**Elastic constant C44 and longitudinal speed of sound for a set of crystals of three elements**

Calculated elastic constant C44 and longitudinal speed of sound are given for 17 crystals of three elements. The calculations used PET-OMAD-S and were run in UPET.

\begin{tabular}{lrr}
\hline
crystal & C44 (GPa) & longitudinal speed of sound (km/s) \\
\hline
HfTaN (P31m) & 129.65 & 5.039 \\
MgGeN2 (R-3m) & 123.69 & 8.502 \\
AlW2N (P6\_3/mmc) & 94.89 & 5.283 \\
AlGa5N6 (P3m1) & 88.95 & 7.566 \\
SrSnO3 (cubic perovskite) & 80.21 & 6.600 \\
Al2InN3 (P3m1) & 69.16 & 7.620 \\
Sc3GaO (Pm-3m) & 58.92 & 6.444 \\
Ga2AsP (I-42d) & 54.35 & 5.144 \\
V2AlC (R-3m) & 52.68 & 7.249 \\
InBP2 (R3m) & 44.38 & 5.784 \\
BiPO4 (I4\_1/a) & 38.95 & 5.169 \\
Ti3SiS8 (R-3m) & 26.64 & 5.396 \\
SrAl2Ag2 (I4/mmm) & 25.24 & 4.047 \\
NbCu3Se4 (I-42m) & 17.47 & 4.008 \\
TiCdBi2 (R3m) & 13.41 & 2.491 \\
KInBr2 (P-3m1) & 10.73 & 2.600 \\
InB4Sb5 (R3m) & 8.86 & 3.970 \\
\hline
\end{tabular}

There is a tendency for the longitudinal speed of sound to be higher in crystals whose elastic constant C44 is higher, with some exceptions. The tendency does not hold for HfTaN compared with V2AlC. With a higher elastic constant C44 (129.65 GPa, against 52.68 GPa for V2AlC), HfTaN has a lower longitudinal speed of sound, 5.039 km/s against 7.249 km/s. Averaged over the 5 crystals that contain nitrogen, the elastic constant C44 is 101.27 GPa, against 35.99 GPa for the remaining crystals.